Calculated with EAM in LAMMPS, the lattice parameter a and density of 8 crystals with the half-Heusler structure are collected in the table below.

```
crystal   a (Å)  density (g/cm³)
AlCoAg   5.9447            6.127
AlCuAg   5.9402            6.287
TiCuPt   5.7821           10.531
CuAgPt   5.7599           12.739
AlCoPt   5.7047           10.054
AlCuPt   5.6877           10.310
NiCuPt   5.4795           12.811
AlCoNi   5.4226            6.024
```

Across these crystals, lattice parameter a shows no clear dependence on density.